### Crystals of space group P4/mmm and their minimum direct gap and formation energy

We calculated the minimum direct gap and formation energy of 7 crystals of space group P4/mmm. The method was PBE. The calculations ran in VASP 6.6.1. The mean atomic mass comes from the formula alone. No calculation was needed for it. Keep in mind that some of these crystals exist only on paper. The calculations do not show which of them can be made.

\begin{tabular}{lrrr}
\hline
crystal & minimum direct gap (eV) & formation energy (eV/atom) & mean atomic mass (u) \\
\hline
Ba3CdP2O & 0.6 & -1.2414 & 86.0 \\
Hf2SeSF4 & 1.3 & -2.7525 & 68.0 \\
CsScNb2O7 & 1.5 & -2.6122 & 43.2 \\
ZrHf2Pb3O9 & 2.5 & -2.5245 & 80.9 \\
Ba3Zr2HfO9 & 3.4 & -3.3231 & 61.1 \\
KLaHf2O6 & 3.7 & -3.3078 & 63.1 \\
Cs4RbI3Br2 & 3.7 & -1.6959 & 115.8 \\
\hline
\end{tabular}

Ba3CdP2O has the highest formation energy, with -1.2414 eV/atom. Ba3Zr2HfO9 has the lowest, with -3.3231 eV/atom. As a rule, a higher mean atomic mass goes with a higher formation energy in this table. An exception is KLaHf2O6. Its mean atomic mass of 63.1 u is higher than the 43.2 u of CsScNb2O7. Its formation energy of -3.3078 eV/atom is lower than the -2.6122 eV/atom of CsScNb2O7. Split the table into two groups. The 4 crystals that contain hafnium have a mean formation energy of -2.9770 eV/atom. The rest have a mean of -1.8498 eV/atom.